Band gap, electron affinity and ionisation energy of films that contain gallium

Entries: 13 films that contain gallium. For each, band gap, electron affinity and ionisation energy as calculated with HSE06 (VASP). Input structures: relaxed with r2SCAN.

| crystal | crystal structure | film | band gap (eV) | electron affinity (eV) | ionisation energy (eV) |
|---|---|---|---|---|---|
| ScAl2GaO6(10-10) | P-3m1 | 8.2 Å | 4.068 | 3.2 | 7.22 |
| GaAs(001) | Pa-3 | 3.5 Å | 2.377 | 3.5 | 5.91 |
| GaIn3Te2Se2(100) | C2 | 4.1 Å | 2.078 | 3.6 | 5.72 |
| Al3GaIn2As3P3(010) | Cm | 18.2 Å | 1.803 | 3.9 | 5.66 |
| Al3Ga2As5(11-20) | R3m | 8.0 Å | 1.767 | 3.9 | 5.65 |
| Al4GaSb2As3(11-20) | R3m | 8.3 Å | 1.545 | 3.9 | 5.46 |
| Ga2InSb3(100) | I-4m2 | 4.4 Å | 1.355 | 3.8 | 5.15 |
| Al3Ga2Sb5(100) | Imm2 | 8.7 Å | 1.333 | 3.8 | 5.16 |
| Al2Ga3Sb5(100) | Imm2 | 8.7 Å | 1.317 | 3.8 | 5.08 |
| GaInSb2(100) | Pmn2_1 | 8.9 Å | 1.256 | 3.7 | 4.96 |
| GaIn3Sb2As2(010) | Cm | 6.6 Å | 0.839 | 4.3 | 5.14 |
| AlGa4Sb5(100) | Imm2 | 6.5 Å | 0.600 | 4.5 | 5.07 |
| Ga2AgAsSe2(100) | I-4m2 | 8.0 Å | 0.410 | 4.4 | 4.79 |

The highest ionisation energy belongs to ScAl2GaO6(10-10) (7.22 eV) and the lowest to Ga2AgAsSe2(100) (4.79 eV). Where the ionisation energy is higher, the band gap is mostly larger too.

Al3Ga2Sb5(100) vs Ga2InSb3(100): the ionisation energy of Al3Ga2Sb5(100) is higher (5.16 eV vs 5.15 eV), its band gap smaller (1.333 eV vs 1.355 eV). Contrary to the trend. Averaged over the 7 crystals that contain antimony, the ionisation energy is 5.15 eV. Over the rest it is 5.83 eV.